Films that contain manganese and their maximum atomic spin moment and mean nearest-neighbour distance

The table that follows gathers 9 films that contain manganese together with their maximum atomic spin moment and mean nearest-neighbour distance. The values are not measured but calculated, with LDA as implemented in GPAW 26.7.0.

| crystal | crystal structure | film | max. spin moment of an atom (μB) | mean nearest-neighbour distance (Å) |
|---|---|---|---|---|
| MnFe3B2(110) | Fmm2 | 3.5 Å | 2.2 | 1.973 |
| Mn3BP2(100) | – | 8 Å, B at the surface | 0.6 | 2.114 |
| MnAl2Ni(110) | P4/mmm | 7.8 Å | 2.5 | 2.422 |
| MnFe2Si(110) | Heusler | 7.7 Å | 2.3 | 2.318 |
| MnIr(110) | P4/mmm | 3.7 Å | 3.0 | 2.556 |
| MnCrGa2(110) | Heusler | 6.2 Å | 2.5 | 2.504 |
| Mn3Ga(0001) | P6_3/mmc | 6.1 Å | 0.3 | 2.354 |
| Li2Mn(0001) | – | 15 Å, Mn at the surface | 3.7 | 2.805 |
| MnGaSn(100) | P4/nmm | 6.1 Å | 2.4 | 2.521 |

Of the crystals in the table, Li2Mn(0001) has the largest maximum atomic spin moment, 3.7 μB, and Mn3Ga(0001) the smallest, 0.3 μB. On the whole, crystals with a larger maximum atomic spin moment also have a larger mean nearest-neighbour distance, although the rule is not without exceptions. Consider MnFe3B2(110) and Mn3Ga(0001). The maximum atomic spin moment is 2.2 μB for MnFe3B2(110) and 0.3 μB for Mn3Ga(0001), so MnFe3B2(110) has the larger maximum atomic spin moment. Its mean nearest-neighbour distance, however, is smaller: 1.973 Å, as against 2.354 Å.